# Calculated electron affinity, ionisation energy and band gap of films that contain germanium

Here we look at 6 films that contain germanium. Their electron affinity, ionisation energy and band gap were calculated with r2SCAN+D3(BJ), using VASP, and are collected in the table. The crystal structures used here had been relaxed beforehand with PBE.

| crystal | crystal structure | film | electron affinity (eV) | ionisation energy (eV) | band gap (eV) |
|---|---|---|---|---|---|
| Si2Ge2SnC(010) | Cm | 3.7 Å | 4.090 | 5.0 | 0.93 |
| Zn3Si2GeN6(10-10) | P31m | 14.0 Å | 4.364 | 5.1 | 0.74 |
| GeSe2(110) | I-42d | 12.9 Å | 4.697 | 6.4 | 1.71 |
| GeO2(0001) | – | 10 Å, O at the surface | 4.859 | 8.7 | 3.85 |
| Ge3N4(0001) | P6_3/m | 7.8 Å | 5.154 | 6.2 | 1.03 |
| Ge5Se4O6(0001) | – | 10 Å, Se at the surface | 5.412 | 5.6 | 0.17 |

If we order the crystals by band gap, the ionisation energy mostly increases along the list as well. A case that runs against it is Si2Ge2SnC(010), whose band gap of 0.93 eV exceeds the 0.17 eV of Ge5Se4O6(0001), while its ionisation energy of 5.0 eV is lower than the value for Ge5Se4O6(0001), 5.6 eV.